Point defects in crystals that contain oxygen: distance to the site's neighbours and change in volume per atom

We report calculated distance to the site's neighbours and change in volume per atom for 15 point defects in crystals that contain oxygen. Calculations used N12 in VASP 6.6.1.

```
crystal      crystal structure                      defect  mean distance to neighbours (Å)  change in volume (%)
Ba2NbFeO6                Fm-3m  Ta-doped, cell of 40 atoms                             1.98                  0.05
CoPdO2                    R-3m                      25% Fe                             1.88                 -0.99
WO3                     P6/mmm                    11.1% Ti                             1.92                  0.49
BaNiO3                  P6_3mc  Cu-doped, cell of 30 atoms                             1.93                  0.47
LaAlO3                    R-3c  Lu-doped, cell of 40 atoms                             2.61                 -0.78
TaInO4                    P2/c  Zn-doped, cell of 24 atoms                             2.13                 -1.02
InAgO2                    R-3m  Hg-doped, cell of 28 atoms                             2.34                  1.48
BaSrCa2Sb2O               I4mm  As-doped, cell of 35 atoms                             2.73                  3.94
ZrSiO4                I4_1/amd  Bi-doped, cell of 48 atoms                             2.03                  3.85
AlAgO2                  Pna2_1  Ge-doped, cell of 32 atoms                             1.75                  1.94
Ca3SiO                    Imma  Bi-doped, cell of 40 atoms                             3.37                  1.31
Ca3SnO                   Pm-3m  Sb-doped, cell of 40 atoms                             3.39                 -0.05
LiNbO3                     R3c                      25% Ru                             2.10                  0.34
PbO2                    rutile                     12.5% C                             2.28                  4.54
In2O3                     R-3c                      25% Au                             2.23                  1.38
```

Among the listed crystals, distance to the site's neighbours is largest for Sb-doped Ca3SnO (3.39 Å) and smallest for Ge-doped AlAgO2 (1.75 Å). No correlation between distance to the site's neighbours and change in volume per atom can be identified from these values.